# Crystals that contain sulfur: net spin moments per atom

We begin with a table of 12 crystals that contain sulfur and their net spin moments per atom. The values come from calculations with PBE, carried out in FLEUR. Before these calculations, the structures had been relaxed with another method, PBE+D3(BJ). The mean atomic mass follows from the formula alone, so it is not among the calculated results. These results do not establish that each crystal can be made. A few of them exist only as entries on paper.

| crystal | mean atomic mass (u) | net moment per atom (μB) |
|---|---|---|
| NiPS3 (C2/m) | 37.17 | 0.39 |
| VMoS4 (P-6m2) | 45.86 | 0.12 |
| ZrHfV2S8 (C2/m) | 52.34 | 0.17 |
| VSnSeS3 (P3m1) | 57.47 | 0.18 |
| HfVS4 (P2/m) | 59.61 | 0.17 |
| VReS4 (P-3m1) | 60.90 | 0.09 |
| V2Se3S (P3m1) | 61.81 | 0.27 |
| VSnSe2S2 (C2/m) | 65.29 | 0.13 |
| NbReS4 (P-6m2) | 67.89 | 0.04 |
| VMoSe3S (P3m1) | 69.31 | 0.13 |
| ReWSeS3 (P3m1) | 90.87 | 0.00 |
| ReWTeS3 (P3m1) | 98.97 | 0.00 |

If we take the 4 crystals that contain rhenium, their mean net spin moment per atom is 0.03 μB. For the remaining crystals it is 0.20 μB. The net spin moment per atom and the mean atomic mass tend to move in opposite directions: where the net spin moment per atom is larger, the mean atomic mass is mostly lower. The tendency is not without exceptions. Compare V2Se3S with VMoS4: the net spin moment per atom of V2Se3S, 0.27 μB, is larger than the 0.12 μB of VMoS4, and yet the mean atomic mass of V2Se3S, 61.81 u, is higher than that of VMoS4, 45.86 u.